Effective electron mass, effective hole mass and band gap across crystals that contain lutetium

For this table we took 12 crystals that contain lutetium and ran PBE calculations in CP2K 2026.2 to get their effective electron mass, effective hole mass and band gap. The structures we used had already been relaxed with r2SCAN, a different method from the one used here. The band gaps we got from PBE were likely smaller than measured ones, as is usual for PBE.

| crystal | structure | electron mass (mₑ) | hole mass (mₑ) | band gap (eV) |
|---|---|---|---|---|
| LuScIn2O6 | I-42m | 0.4 | 0.780 | 1.74 |
| LuScAl2O6 | I-42m | 1.2 | 1.142 | 3.01 |
| LaLuAl2O6 | P-3m1 | 0.4 | 1.746 | 3.35 |
| LuNbO4 | P2/c | 2.3 | 1.691 | 3.36 |
| Lu2TaNbO8 | P2 | 4.1 | 1.780 | 3.53 |
| LuYTaNbO8 | P2 | 3.6 | 1.797 | 3.54 |
| KLuZr2O6 | Pmm2 | 0.5 | 2.431 | 3.75 |
| LaLuAl2O6 | I-42m | 0.6 | 1.073 | 3.78 |
| LuHf2TaO8 | I-4 | 1.9 | 1.897 | 3.86 |
| LaLu2AlO6 | R3 | 0.5 | 2.518 | 3.90 |
| LaLuYAlO6 | R3 | 0.6 | 2.390 | 4.02 |
| LuTaO4 | P2/c | 2.0 | 2.024 | 4.10 |

On the whole, band gap and effective hole mass moved together here. Where the band gap was larger, the effective hole mass was mostly larger. Take LaLuAl2O6 (I-42m) and LaLuAl2O6 (P-3m1). LaLuAl2O6 (I-42m) had a larger band gap (3.78 eV vs. 3.35 eV) but a smaller effective hole mass (1.073 mₑ vs. 1.746 mₑ), which went against the trend. Looking down the effective hole mass column, LaLu2AlO6 came out on top with 2.518 mₑ, while LuScIn2O6 was at the other end with 0.780 mₑ.